**Crystals that contain antimony: mean nearest-neighbour distance and Young's modulus**

The table lists mean nearest-neighbour distance and Young's modulus for 10 crystals that contain antimony, calculated with PBEsol in the unnamed code.

```
crystal     structure  mean nearest-neighbour distance (Å)  Young's modulus (GPa)
LiMgSb         P4/nmm                                 2.81                   65.8
GaIn3Sb3As       Pmm2                                 2.70                   60.5
MgBiSbO6       P4_2nm                                 2.02                  193.5
Ru3OsSb8         C2/m                                 2.62                  214.6
NaMgSb         P4/nmm                                 2.98                   41.1
AlGa2Sb3       C222_1                                 2.65                   76.8
AlB2Sb2As        P3m1                                 2.23                  150.9
AlGa5SbAs5       P3m1                                 2.47                   92.1
LaPdSb2        P4/nmm                                 2.96                   83.0
Al2Ga4SbN5         Pm                                 1.98                  170.6
```

A larger mean nearest-neighbour distance tends to go with a lower Young's modulus in this set. Ru3OsSb8 and AlB2Sb2As go against this: Ru3OsSb8 has the larger mean nearest-neighbour distance (2.62 Å against 2.23 Å), yet its Young's modulus is higher, 214.6 GPa against 150.9 GPa.